We report the band gaps of 12 crystals that contain indium, calculated at the evGW0@r2SCAN level with VASP 6.6.1. Prior to these calculations, all structures were relaxed using r2SCAN. The mean atomic mass requires no calculation, as it is fixed by the chemical formula.

| crystal | structure | mean atomic mass (u) | band gap (eV) |
|---|---|---|---|
| InAgS2 | R-3m | 71.7 | 2.17 |
| In3As2P | I-4m2 | 87.5 | 0.60 |
| Sc2In2N3F3 | C2 | 41.9 | 3.09 |
| NaInS2 | I-42d | 50.5 | 3.82 |
| AlGaIn2Te4 | I-42m | 104.6 | 0.54 |
| HfInAu | half-Heusler | 163.4 | 0.61 |
| TaInO4 | P2/c | 60.0 | 5.62 |
| Hf2InCuO6 | R3 | 63.1 | 2.70 |
| MgIn2Se4 | I-42m | 81.4 | 2.32 |
| Sc2In2As3F3 | C2 | 60.1 | 0.92 |
| In3SbP2 | I-4m2 | 88.0 | 0.51 |
| InCu2BTe4 | I-4 | 95.4 | 1.37 |

In broad terms, the band gap tends to be smaller where the mean atomic mass is higher. One exception is HfInAu relative to In3SbP2. The mean atomic mass is 163.4 u for HfInAu and 88.0 u for In3SbP2, but the band gap of HfInAu, 0.61 eV, is larger than the 0.51 eV of In3SbP2. For TaInO4 and Sc2In2As3F3, the mean atomic mass differs only slightly (60.0 u versus 60.1 u), while the band gap differs clearly (5.62 eV versus 0.92 eV). TaInO4 shows the largest band gap of the set (5.62 eV). At the other end lies In3SbP2, with 0.51 eV.